Computed maximum gap near the Fermi level and maximum atomic spin moment of point defects in crystals that contain sodium

The maximum gap near the Fermi level and maximum atomic spin moment of 6 point defects in crystals that contain sodium were calculated with HSE06 in VASP and are gathered in the table that follows. Structural relaxation was done separately, with PBEsol, prior to the calculations reported here.

\begin{tabular}{lrrrr}
\hline
crystal & crystal structure & defect & max. gap near the Fermi level (eV) & max. spin moment of an atom (μB) \\
\hline
NaCoF4 & Cmmm & 25\% O & 2.934 & 2.037 \\
Na2WO4 & spinel & W vacancy, cell of 55 atoms & 3.352 & 1.282 \\
Na3AuS2 & R-3c & 25\% As & 2.056 & 0.325 \\
NaS & P6\_3/mmc & Sb-doped, +1\% biaxial strain in the (0001) plane, cell of 32 atoms & 1.093 & 0.304 \\
Na3CaYSe4 & P-43m & Pb-doped, cell of 36 atoms & 2.681 & 0.124 \\
NaSrAs & P-62m & Se-doped, cell of 27 atoms & 1.019 & 0.014 \\
\hline
\end{tabular}

At 3.352 eV, the maximum gap near the Fermi level of the W vacancy in Na2WO4 is the largest listed, whereas that of Se-doped NaSrAs, at 1.019 eV, is the smallest. Sorting the table by maximum atomic spin moment shows the maximum gap near the Fermi level changing in the same direction in most cases, if not in all. Not every pair follows it, however. For NaCoF4 with 25% O the maximum atomic spin moment is 2.037 μB and for the W vacancy in Na2WO4 it is 1.282 μB, so NaCoF4 with 25% O has the larger maximum atomic spin moment, but its maximum gap near the Fermi level of 2.934 eV is smaller than the 3.352 eV found for the W vacancy in Na2WO4.